Data for crystals of two elements: density and longitudinal speed of sound

For each of 13 crystals of two elements, the table gives the density and longitudinal speed of sound as calculated with AM05 in SIESTA.

\begin{tabular}{lrrr}
\hline
crystal & structure & density (g/cm³) & longitudinal speed of sound (km/s) \\
\hline
AlP & zinc blende & 2.3 & 7.90 \\
MgO & rock salt & 3.5 & 9.39 \\
InP & zinc blende & 4.7 & 4.80 \\
InSb & zinc blende & 5.5 & 3.56 \\
GaN & wurtzite & 6.0 & 7.28 \\
AlNi & CsCl type & 6.1 & 6.81 \\
ZrO2 & P4\_2/nmc & 6.1 & 7.08 \\
InN & zinc blende & 6.7 & 5.29 \\
NiH & rock salt & 8.0 & 6.35 \\
SrHg & CsCl type & 8.3 & 2.99 \\
SrPd2 & cubic Laves & 8.5 & 4.17 \\
LuAu & CsCl type & 14.7 & 3.47 \\
AuPt3 & Cu3Au type & 21.0 & 3.98 \\
\hline
\end{tabular}

Crystals with a higher longitudinal speed of sound tend to have a lower density. A deviation: NiH has longitudinal speed of sound 6.35 km/s and density 8.0 g/cm³, while InSb has longitudinal speed of sound 3.56 km/s and density 5.5 g/cm³. Although the longitudinal speed of sound of NiH is higher, its density is higher. AuPt3 has the highest density in the table, 21.0 g/cm³. The lowest is that of AlP, 2.3 g/cm³.